**Summary of formation energy, maximum zone-centre phonon frequency without LO shift, mean nearest-neighbour distance and density for crystals that contain tellurium**

We calculated the formation energy, maximum zone-centre phonon frequency without LO shift, mean nearest-neighbour distance and density of 9 crystals that contain tellurium with r2SCAN, using VASP, and the results are given below.

| crystal | structure | formation energy (eV/atom) | max. phonon at Γ, no LO shift (cm⁻¹) | mean nearest-neighbour distance (Å) | density (g/cm³) |
|---|---|---|---|---|---|
| Rb2TeCl6 | Fm-3m | -1.48 | 292.0 | 2.788 | 3.1 |
| Mg3Te2Se | Imm2 | -1.18 | 284.6 | 2.653 | 3.6 |
| MgTe | wurtzite | -1.06 | 266.4 | 2.797 | 3.7 |
| Cd3TeS2 | I-4m2 | -0.69 | 267.2 | 2.610 | 5.1 |
| InCdAsTe | R3m | -0.44 | 201.6 | 2.686 | 5.6 |
| Ga2Au2TeS3 | C2 | -0.41 | 343.8 | 2.363 | 6.7 |
| GaSnTe2 | P4/mmm | -0.19 | 86.4 | 3.069 | 6.4 |
| Hg4TeSeS2 | P3m1 | -0.17 | 263.5 | 2.630 | 7.6 |
| AlSnTe2 | P4/mmm | -0.16 | 98.4 | 3.051 | 5.8 |

Crystals with a higher formation energy mostly had a higher density as well. A counterexample was AlSnTe2 compared with Ga2Au2TeS3. Its formation energy of -0.16 eV/atom exceeded the -0.41 eV/atom of Ga2Au2TeS3, but its density of 5.8 g/cm³ was lower than the 6.7 g/cm³ of Ga2Au2TeS3. The lowest formation energy in the table belonged to Rb2TeCl6 (-1.48 eV/atom), the highest to AlSnTe2 (-0.16 eV/atom).